**The density and elastic constant C12 of crystals of two elements compared**

In the table that follows, each of 12 crystals of two elements is listed with its density and elastic constant C12, as calculated in SevenNet 0.13.0 with SevenNet-l3i5.

| crystal | structure | density (g/cm³) | C12 (GPa) |
|---|---|---|---|
| VIr3 | Cu3Au type | 18.4 | 253.1 |
| Co3Pt | Cu3Au type | 12.7 | 164.2 |
| NiSn | CsCl type | 8.9 | 83.7 |
| GaNi | CsCl type | 8.6 | 146.0 |
| V2Mn | CdI2 type | 6.9 | 161.7 |
| AlNi | CsCl type | 5.9 | 148.7 |
| Ga4C | R-3m | 4.9 | 43.4 |
| MnSe | zinc blende | 4.2 | 53.9 |
| SrS | rock salt | 3.6 | 22.7 |
| SiC | R3m | 3.2 | 142.0 |
| BP | zinc blende | 3.0 | 112.1 |
| Li11Co2 | I-43m | 1.5 | 12.7 |

The elastic constant C12 and the density tend to rise together: where the elastic constant C12 is higher, the density is usually higher too. One exception is AlNi compared with NiSn. Its elastic constant C12 of 148.7 GPa exceeds the 83.7 GPa of NiSn, while its density of 5.9 g/cm³ is lower than the 8.9 g/cm³ of NiSn. The same kind of reversal occurs for SiC relative to Ga4C. Here SiC is the crystal with the higher elastic constant C12, 142.0 GPa as opposed to 43.4 GPa, while its density turns out to be lower than that of Ga4C (3.2 g/cm³ against 4.9 g/cm³).